### Results on density, volume per atom and formation energy for crystals of space group Imma

The table below lists the density, volume per atom and formation energy of 13 crystals of space group Imma, as calculated with MACE-MPA-0 in MACE 0.3.16. The mean atomic mass is given by the composition and is therefore independent of the calculations reported here.

| crystal | density (g/cm³) | volume per atom (Å³) | mean atomic mass (u) | formation energy (eV/atom) |
|---|---|---|---|---|
| LiGaO2 | 5.09 | 8.86 | 27.17 | −2.0114 |
| Mg2TiO4 | 3.45 | 11.04 | 22.92 | −3.0189 |
| AlBiO3 | 8.41 | 11.21 | 56.79 | −2.2071 |
| CaTiO3 | 3.92 | 11.52 | 27.19 | −3.2852 |
| LiPTeO6 | 4.04 | 11.94 | 29.06 | −1.5890 |
| LiBiTeO6 | 5.05 | 16.07 | 48.83 | −1.1312 |
| AuPd | 15.09 | 16.69 | 151.69 | −0.0659 |
| TiCrCuS4 | 3.89 | 17.78 | 41.66 | −0.9060 |
| VSnS4 | 3.82 | 21.61 | 49.65 | −0.5595 |
| BaSnS3 | 4.52 | 25.90 | 70.44 | −0.9981 |
| In2TeN | 5.51 | 27.97 | 92.81 | 0.2484 |
| TaNbSe5 | 5.61 | 28.29 | 95.53 | −0.4359 |
| CaMg | 1.68 | 31.84 | 32.19 | 0.0174 |

Crystals with a larger volume per atom tend to have a higher formation energy as well, although the relation is not strict. CaTiO3 and LiGaO2 form an exception: the larger volume per atom belongs to CaTiO3 (11.52 Å³, compared with 8.86 Å³), whereas its formation energy (−3.2852 eV/atom) is lower than that of LiGaO2 (−2.0114 eV/atom). A similar departure is observed when BaSnS3 is compared with AuPd. The volume per atom is larger for BaSnS3 (25.90 Å³) than for AuPd (16.69 Å³), whereas the formation energy of BaSnS3 (−0.9981 eV/atom) is lower than that of AuPd (−0.0659 eV/atom).